The table holds calculated lattice parameter c and mean nearest-neighbour distance. It covers 7 crystals of space group P-6m2. The calculations used revPBE in VASP 6.6.1.

| crystal | c (Å) | mean nearest-neighbour distance (Å) |
|---|---|---|
| Mg2MoN2F | 8.8493 | 2.0278 |
| Mg2MoBrN2 | 9.8900 | 2.2316 |
| Mg2MoIN2 | 11.4951 | 2.3484 |
| Y2GaInO6 | 12.0581 | 2.0957 |
| TiAlWC | 13.6934 | 2.2941 |
| HfAlWC | 13.9708 | 2.3602 |
| ZrAlWC | 14.0349 | 2.3718 |

As a rule, the mean nearest-neighbour distance is larger where the lattice parameter c is larger. The rule is not strict. Not every pair fits. For Y2GaInO6 the lattice parameter c is 12.0581 Å and the mean nearest-neighbour distance is 2.0957 Å. For Mg2MoBrN2 they are 9.8900 Å and 2.2316 Å. The mean nearest-neighbour distance of Y2GaInO6 is smaller, although its lattice parameter c is larger.

The lattice parameter c is not monotonic in TiAlWC 13.6934 Å, ZrAlWC 14.0349 Å, HfAlWC 13.9708 Å, although only one element changes down the group. The mean lattice parameter c is 10.0781 Å for the 3 crystals that contain molybdenum, and 13.4393 Å for the rest. Of all entries, ZrAlWC has the largest lattice parameter c: 14.0349 Å. At the other end is Mg2MoN2F, with 8.8493 Å.